For 14 crystals of four elements, the shear modulus, Poisson's ratio and density were calculated with PBE+D3(BJ), using the unnamed code, and the results are collected in the following table.

| crystal | shear modulus (GPa) | Poisson's ratio | density (g/cm³) |
|---|---|---|---|
| NbWSeS3 (P3m1) | 37 | 0.24 | 6.72 |
| Ta2Mo2TeSe7 (P3m1) | 32 | 0.25 | 8.10 |
| HfTaSi2O8 (C2/m) | 31 | 0.29 | 6.06 |
| NbMoSe2S2 (P3m1) | 30 | 0.27 | 5.94 |
| Zr3HfP4I4 (P3m1) | 24 | 0.20 | 5.71 |
| LaY3I4O4 (I4mm) | 24 | 0.22 | 5.64 |
| ZrHf2Te2S4 (C2/m) | 22 | 0.21 | 6.14 |
| Ge2SnSe3S3 (P31m) | 22 | 0.25 | 5.00 |
| GeSnSe2S2 (P2_1/m) | 22 | 0.25 | 5.10 |
| HfSnSe2S2 (P3m1) | 22 | 0.24 | 6.05 |
| AlGa2In3Se6 (Cm) | 19 | 0.24 | 5.63 |
| Al4TeSe2S (P3m1) | 18 | 0.25 | 3.51 |
| In4TeSe2S (Pm) | 14 | 0.26 | 5.36 |
| NaLiNb2Br12 (Pc) | 7 | 0.26 | 4.24 |

- In general, the density increases with the shear modulus, although the correspondence is not strict.
- One departure concerns NbMoSe2S2 and ZrHf2Te2S4. With a shear modulus of 30 GPa, NbMoSe2S2 exceeds ZrHf2Te2S4 (22 GPa), while its density, at 5.94 g/cm³, is lower than that of ZrHf2Te2S4, at 6.14 g/cm³.
- A similar exception is presented by LaY3I4O4 and HfSnSe2S2. Of the two, LaY3I4O4 has the higher shear modulus (24 GPa and 22 GPa, respectively), while its density of 5.64 g/cm³ is nonetheless lower than the value of 6.05 g/cm³ obtained for HfSnSe2S2.
- Ta2Mo2TeSe7 stands at the upper end of the range, with a density of 8.10 g/cm³, and Al4TeSe2S at the lower end, with 3.51 g/cm³.